### Results for crystals of space group P-43m: density and lattice parameter a

The values in this table come from revPBE+D3(BJ) calculations in CP2K 2026.2 and cover the density and lattice parameter a of 14 crystals of space group P-43m. The mean atomic mass column derives from the formula of each crystal, not from the calculations.

```
crystal   density (g/cm³)  a (Å)  mean atomic mass (u)
Hg4Te3Se            7.830  6.448                   158
Cd4Te3Se            5.795  6.392                   114
Cd4TeSe3            5.680  6.197                   102
Ga4Sb3As            5.526  6.001                    90
Cd4Se3S             5.429  6.035                    90
GaIn3As4            5.532  5.984                    89
Ga4Sb3P             5.367  5.934                    84
Cd4SeS3             5.032  5.908                    78
Ga3InAs4            5.408  5.764                    78
GaIn3P4             4.663  5.765                    67
Zn4Se3O             5.502  5.375                    64
GaAl3As4            4.193  5.629                    56
Al3GaP4             2.879  5.410                    34
GaB3P4              3.571  4.720                    28
```

The table shows a tendency for the mean atomic mass to increase along with the density. The tendency does not hold between Zn4Se3O and Ga4Sb3P: the density is 5.502 g/cm³ for Zn4Se3O and 5.367 g/cm³ for Ga4Sb3P, but the mean atomic mass is 64 u for Zn4Se3O and 84 u for Ga4Sb3P, so Zn4Se3O has the lower mean atomic mass. The highest density belongs to Hg4Te3Se (7.830 g/cm³), the lowest to Al3GaP4 (2.879 g/cm³).